# Change in volume per atom and distance to the site's neighbours of point defects in crystals that contain oxygen, as calculated

Let's start with the table. It holds the change in volume per atom and distance to the site's neighbours of 14 point defects in crystals that contain oxygen, all computed with SevenNet-l3i5+D3(BJ) in SevenNet.

```
crystal    crystal structure                                                              defect  change in volume (%)  mean distance to neighbours (Å)
Ba2ZrHfO6             P4/mmm                                                             12.5% K                −0.139                            3.026
ScGaIn2O6                 R3                                          Hg-doped, cell of 40 atoms                 0.829                            2.384
LaYO3                  P-3m1                                                             4.17% F                 0.358                            2.370
Mg2ZnCdO4               P4mm                                          Au-doped, cell of 32 atoms                 2.905                            2.329
Zn2CdO3                   R3                                           P-doped, cell of 24 atoms                 4.181                            2.317
ZrHfO4                 P-4m2                        25% N, −1% biaxial strain in the (001) plane                −0.285                            2.208
Li2ScInO4              I-4m2                                          Mn-doped, cell of 32 atoms                 1.939                            2.198
MgZn3O4                 I222  F-doped, −1.5% biaxial strain in the (100) plane, cell of 32 atoms                 1.189                            2.186
MgCdSn2O6                 R3                                                             8.33% N                 1.168                            2.163
BaTiO3                  Amm2                                           F-doped, cell of 30 atoms                −0.094                            2.149
MgO                rock salt                                          Li-doped, cell of 32 atoms                 0.237                            2.144
GeO2                P4_2/mnm                                          Bi-doped, cell of 24 atoms                 7.297                            2.135
MgZnCdO3                P3m1                                          Li-doped, cell of 24 atoms                −0.434                            2.031
ScNbO4                  P2/c                                                               25% V                −2.289                            1.929
```

The distance to the site's neighbours spans from 1.929 Å for ScNbO4 with 25% V up to 3.026 Å for Ba2ZrHfO6 with 12.5% K. Sorting by change in volume per atom tells you little about the distance to the site's neighbours. The two don't follow each other in any obvious way in this set.